The table below lists the band gap, electron affinity, surface energy and mean nearest-neighbour distance of 6 films that contain aluminium, calculated with PBE in VASP 6.6.1.

```json
[
  {"crystal": "AlGaAsN(11-20)", "crystal structure": "R3m", "film": "3.5 Å", "band gap (eV)": 2.2, "electron affinity (eV)": 3.27, "surface energy (J/m²)": 0.107, "mean nearest-neighbour distance (Å)": 1.983},
  {"crystal": "GaAl3N4(010)", "crystal structure": "Cm", "film": "7.9 Å", "band gap (eV)": 2.4, "electron affinity (eV)": 3.31, "surface energy (J/m²)": 2.071, "mean nearest-neighbour distance (Å)": 1.859},
  {"crystal": "AlGa2N3(010)", "crystal structure": "Imm2", "film": "14.3 Å", "band gap (eV)": 2.0, "electron affinity (eV)": 3.88, "surface energy (J/m²)": 1.722, "mean nearest-neighbour distance (Å)": 1.907},
  {"crystal": "AlSb(110)", "crystal structure": "zinc blende", "film": "8.7 Å", "band gap (eV)": 0.8, "electron affinity (eV)": 4.08, "surface energy (J/m²)": 0.540, "mean nearest-neighbour distance (Å)": 2.683},
  {"crystal": "AlGaTlP3(010)", "crystal structure": "Imm2", "film": "6.0 Å", "band gap (eV)": 0.4, "electron affinity (eV)": 4.76, "surface energy (J/m²)": 0.689, "mean nearest-neighbour distance (Å)": 2.422},
  {"crystal": "AlP(110)", "crystal structure": "zinc blende", "film": "5.8 Å", "band gap (eV)": 0.4, "electron affinity (eV)": 5.14, "surface energy (J/m²)": 0.951, "mean nearest-neighbour distance (Å)": 2.353}
]
```

Across the table, electron affinity and band gap tend to move in opposite directions: where the electron affinity is larger, the band gap is mostly smaller. For GaAl3N4(010) and AlGaAsN(11-20), the tendency is reversed. Although GaAl3N4(010) has the larger electron affinity (3.31 eV against 3.27 eV), its band gap of 2.4 eV is larger than that of AlGaAsN(11-20), 2.2 eV. For electron affinity, the extremes are AlP(110) with 5.14 eV and AlGaAsN(11-20) with 3.27 eV.